**A computational survey of mean nearest-neighbour distance and density in crystals with the zinc-blende structure**

Calculated values of the mean nearest-neighbour distance and density are presented for 11 crystals with the zinc-blende structure. The calculations were carried out with SevenNet 0.13.0 at the SevenNet-l3i5 level. The mean atomic mass is not a calculated quantity but follows directly from the chemical formula.

```
crystal  mean nearest-neighbour distance (Å)  density (g/cm³)  mean atomic mass (u)
WC                                     2.039            12.46                  97.9
MoC                                    2.034             6.91                  54.0
InN                                    2.191             6.61                  64.4
SnC                                    2.204             6.59                  65.4
NbN                                    2.074             6.46                  53.5
NbC                                    2.105             6.07                  52.5
CuS                                    2.251             4.52                  47.8
YSe                                    2.787             4.18                  83.9
GaP                                    2.384             4.01                  50.3
MgTe                                   2.822             3.64                  76.0
LiCl                                   2.397             1.66                  21.2
```

In broad terms, the mean nearest-neighbour distance tends to be smaller where the density is higher. InN and NbN run counter to this tendency. The density of InN (6.61 g/cm³) exceeds that of NbN (6.46 g/cm³), whereas the mean nearest-neighbour distance of InN (2.191 Å) is larger than that of NbN (2.074 Å).

Likewise, SnC exceeds NbC in density, with a higher value of 6.59 g/cm³ against 6.07 g/cm³, whilst its mean nearest-neighbour distance of 2.204 Å is larger than the 2.105 Å obtained for NbC. MgTe shows the largest mean nearest-neighbour distance of the set (2.822 Å). At the other end lies MoC, with 2.034 Å.